Volume per atom, density and net spin moment per atom for crystals of four elements

The table lists the volume per atom, density and net spin moment per atom of 15 crystals of four elements, calculated with PBE in the unnamed code. Only the mean atomic mass is not a calculated value. It is derived from the formula.

| crystal | volume per atom (Å³) | mean atomic mass (u) | density (g/cm³) | net moment per atom (μB) |
|---|---|---|---|---|
| Mn6GaAuC2 (P4/mmm) | 11.9 | 62.0 | 8.7 | 1.4 |
| Sr2RuGeO6 (I4/m) | 12.0 | 44.5 | 6.1 | 0.2 |
| NaCo5O3F5 (Cm) | 11.8 | 32.9 | 4.6 | 1.1 |
| Mn2Co4HgGe (R-3m) | 12.6 | 77.4 | 10.2 | 1.1 |
| Cr2FeAuO4 (C2/m) | 11.7 | 52.6 | 7.5 | 1.1 |
| HfTiV2O8 (P2) | 12.0 | 38.0 | 5.3 | 0.2 |
| Mn2Rh2Pb3Sb (Pm) | 21.5 | 132.4 | 10.2 | 0.0 |
| Mn3Al2Co6Sb (P-3m1) | 12.2 | 57.8 | 7.9 | 1.2 |
| HfTi2VSe8 (Pmmm) | 23.6 | 79.7 | 5.6 | 0.1 |
| Sc2Mn2N3Cl3 (P-6m2) | 16.2 | 34.8 | 3.6 | 0.7 |
| HfTi4Cr2N7 (R3m) | 9.7 | 40.9 | 7.0 | 0.3 |
| Sr2NiTeO6 (P4/mbm) | 13.0 | 45.8 | 5.8 | 0.0 |
| Lu2ScTiO6 (I4/m) | 11.9 | 53.9 | 7.5 | 0.1 |
| HfTa3Mn2Sb2 (Pm) | 17.6 | 134.3 | 12.7 | 0.4 |
| Hf2Co3Pt3B2 (P4mm) | 13.5 | 114.1 | 14.1 | 0.1 |

Hf2Co3Pt3B2 has the highest density, at 14.1 g/cm³. Sc2Mn2N3Cl3 has the lowest, at 3.6 g/cm³. Crystals with a higher density mostly have a higher mean atomic mass as well. Compare Cr2FeAuO4 and HfTi2VSe8: the density of Cr2FeAuO4 is higher (7.5 g/cm³ against 5.6 g/cm³), while its mean atomic mass of 52.6 u is lower than the 79.7 u of HfTi2VSe8. HfTi2VSe8 is less dense than Cr2FeAuO4 even though its atoms are heavier. They take up more room, with a volume per atom of 23.6 Å³ against 11.7 Å³. Since density is mean atomic mass divided by volume per atom, this accounts for the difference.